### Crystals that contain manganese: calculated net spin moment per atom outside the frozen 4f shells, formation energy and band gap on the k-point mesh

For 7 crystals that contain manganese, the table shows the net spin moment per atom outside the frozen 4f shells, formation energy and band gap on the k-point mesh. These were obtained from PBE+U calculations in VASP 6.6.1. Gaps under 0.1 eV are given as zero.

```
crystal	structure	net moment per atom, without frozen 4f (μB)	formation energy (eV/atom)	gap on the k-point mesh (eV)
TbMnO3	Pnma	0.8	-3.04	0.6
Ca3NdMn2O8	P4mm	0.5	-2.89	0.0
BaPr2Mn3O9	C2/m	0.7	-2.78	0.0
BaTmMn2O6	Pmn2_1	0.7	-2.69	0.0
TbMn4Co3O12	Im-3	1.1	-1.95	0.0
Ca2TmMn4O8	Amm2	0.0	-2.48	0.0
Dy2MnSbO7	Imma	0.4	-2.96	0.4
```

The formation energy ranges from -3.04 eV/atom for TbMnO3 to -1.95 eV/atom for TbMn4Co3O12. As a tendency, the formation energy is lower in crystals whose band gap on the k-point mesh is larger. This does not hold for every pair.